### Table: effective hole mass and band gap of crystals of 5 elements

Below: effective hole mass and band gap for 6 crystals of 5 elements, as calculated with vdW-DF in SIESTA. The crystal structures had been relaxed with PBEsol before these calculations. The column for mean atomic mass came from the chemical formula alone, not from any calculation.

```
crystal	structure	hole mass (mₑ)	mean atomic mass (u)	band gap (eV)
BaSr4Ta2Nb2O15	P3m1	1.473	53	3.215
Ba2Sr3Ta2Nb2O15	P3m1	1.473	55	3.200
Ba3Sr2Ta2Nb2O15	P3m1	1.528	57	3.198
Y2ScAl2In3N8	Pm	0.702	46	1.547
YScAlInN4	Pm	0.484	41	1.114
Y2Sc3Al2InN8	Pm	0.530	37	0.837
```

A higher mean atomic mass tended to go with a larger effective hole mass in this table. One case ran the other way: YScAlInN4, with the higher mean atomic mass (41 u against 37 u for Y2Sc3Al2InN8), had an effective hole mass of 0.484 mₑ, smaller than the 0.530 mₑ of Y2Sc3Al2InN8. The 3 crystals that contain niobium had a mean effective hole mass of 1.491 mₑ. The others had a mean of 0.572 mₑ.